Memo on minimum direct gap, electron affinity and ionisation energy of films that contain silicon

I ran HSE06 calculations in VASP for 12 films that contain silicon and collected their minimum direct gap, electron affinity and ionisation energy in the table below. Before these calculations, all structures had been relaxed with r2SCAN.

| crystal | crystal structure | film | minimum direct gap (eV) | electron affinity (eV) | ionisation energy (eV) |
|---|---|---|---|---|---|
| SiC(10-10) | wurtzite | 8.0 Å, H-capped | 4.3 | 1.627 | 5.6 |
| CuSi2N3(110) | Cmc2_1 | 9.5 Å | 3.5 | 1.996 | 5.5 |
| ThSiO4(100) | I4_1/amd | 10.7 Å | 6.1 | 2.031 | 7.9 |
| SrGaSiH(11-20) | P3m1 | 4.2 Å | 1.6 | 2.947 | 4.1 |
| Mg2Si(110) | antifluorite | 9.0 Å | 1.1 | 3.120 | 4.1 |
| SiSn(100) | Imm2 | 8.4 Å, H-capped | 1.7 | 3.165 | 4.9 |
| Si2Ge3Sn(010) | Imm2 | 18.2 Å, H-capped | 1.1 | 3.376 | 4.4 |
| Si5Sn(010) | Imm2 | 11.9 Å, H-capped | 1.2 | 3.406 | 4.6 |
| CrSi2(0001) | P6_422 | 10.5 Å | 0.5 | 3.775 | 4.2 |
| CdSiSbN(11-20) | P3m1 | 5.9 Å | 1.7 | 3.880 | 5.4 |
| Si2GeN4(010) | P2_1/m | 5.9 Å | 2.9 | 4.036 | 6.9 |
| Cu2SiSe3(010) | Cc | 17.4 Å | 1.6 | 4.566 | 5.7 |

No crystal in the table exceeds ThSiO4(100) in minimum direct gap (6.1 eV), and none falls below CrSi2(0001) (0.5 eV). The data show a positive link between ionisation energy and minimum direct gap, although some crystals may not follow it. One exception is Si2Ge3Sn(010): its ionisation energy is higher than that of SrGaSiH(11-20) (4.4 eV against 4.1 eV), yet its minimum direct gap is smaller (1.1 eV against 1.6 eV). The ionisation energy of SiC(10-10), 5.6 eV, is close to that of Cu2SiSe3(010), 5.7 eV. Their minimum direct gaps are not close: 4.3 eV for SiC(10-10) and 1.6 eV for Cu2SiSe3(010).